### Crystals of space group P4/mmm and their degree of spin polarisation near the Fermi level and maximum atomic spin moment

What follows is a table of 15 crystals of space group P4/mmm with their degree of spin polarisation near the Fermi level and maximum atomic spin moment. None of the values is measured. All were calculated at the r2SCAN level using GPAW 26.7.0. The structures used here were not relaxed with the same method. They had been relaxed earlier with PBEsol.

```
crystal      degree of spin polarisation (%)  max. spin moment of an atom (μB)
FeNiPdPt                               50.09                               3.3
LaMnGa2                                22.46                               3.6
GaCo4Ni3                               69.54                               1.9
NbFeSn2O6                              27.95                               4.0
Fe3NiPt2                               71.39                               3.2
Ba2NbFeO6                              49.23                               3.9
FePd                                   54.98                               3.1
NiPt                                   62.18                               1.0
Mn3GaCo4                               86.00                               3.0
SrFeO2                                 62.97                               3.2
Fe3Co2Ni                               65.85                               3.0
Fe5Co2PdPt2                            54.58                               3.2
TaCo7                                  84.94                               2.1
FePt                                   49.79                               3.2
GaFe3Co4                               61.33                               3.0
```

Of all the crystals listed, Mn3GaCo4 has the highest degree of spin polarisation near the Fermi level (86.00 %) and LaMnGa2 the lowest (22.46 %). The maximum atomic spin moment and the degree of spin polarisation near the Fermi level tend to run against each other. Where the maximum atomic spin moment is larger, the degree of spin polarisation near the Fermi level is mostly lower. One exception is Fe3NiPt2 compared with GaFe3Co4. Although the maximum atomic spin moment of Fe3NiPt2 is larger, at 3.2 μB against 3.0 μB, its degree of spin polarisation near the Fermi level of 71.39 % is higher than the 61.33 % of GaFe3Co4. Among the crystals, 6 contain cobalt. Their mean degree of spin polarisation near the Fermi level is 70.37 %, whereas that of the others is 50.12 %.